### Computed ionisation energy and electron affinity of single layers

The following table collects the calculated ionisation energy and electron affinity of 6 single layers. The calculations were carried out in GPAW 26.7.0 with local orbitals at the LDA level. The crystal structures had previously been relaxed with r2SCAN+D3(BJ).

```
crystal,ionisation energy (eV),electron affinity (eV)
PbF4,10.4,7.75
Bi2S3,6.4,5.40
Hf2TiS6,6.3,5.84
Zr2TiSe6,5.6,5.54
AuBr,5.3,3.16
SiS,4.8,4.58
```

The electron affinity ranges from 3.16 eV for AuBr to 7.75 eV for PbF4. The electron affinity and the ionisation energy tend to rise together across the table. An exception is Hf2TiS6 compared with Bi2S3. Although Hf2TiS6 has the larger electron affinity, 5.84 eV against 5.40 eV, its ionisation energy of 6.3 eV is lower than the 6.4 eV of Bi2S3.